### Crystals of space group P3m1 compared by minimum optical phonon frequency, Poisson's ratio and bulk modulus

What this table holds is the minimum optical phonon frequency, Poisson's ratio and bulk modulus of 9 crystals of space group P3m1. None of it is measured: every value comes from MACE-MPA-0 calculations run in MACE 0.3.16.

| crystal | min. optical phonon at Γ (cm⁻¹) | Poisson's ratio | bulk modulus (GPa) |
|---|---|---|---|
| TaW2CN2 | 78.8 | 0.337 | 316 |
| Co3Rh2Ru | 73.2 | 0.289 | 239 |
| Ni6Ru2Si3Ge | 60.8 | 0.433 | 209 |
| Co3Ni4Sn4 | 43.0 | 0.386 | 144 |
| AlCuRh | 90.5 | 0.323 | 137 |
| MgZn8CdO10 | 27.7 | 0.364 | 122 |
| MnZnO2 | 56.0 | 0.381 | 109 |
| Zn5BeTeS5 | 38.2 | 0.299 | 67 |
| Mg3HgSe2S2 | 29.2 | 0.341 | 49 |

Looking across the table, a higher minimum optical phonon frequency tends to come with a higher bulk modulus. Compare AlCuRh with Co3Rh2Ru. The minimum optical phonon frequency is higher for AlCuRh (90.5 cm⁻¹ against 73.2 cm⁻¹), but the bulk modulus of AlCuRh is lower (137 GPa against 239 GPa).

Keep in mind that the calculations say nothing about whether each crystal can be made, and some of these exist only on paper.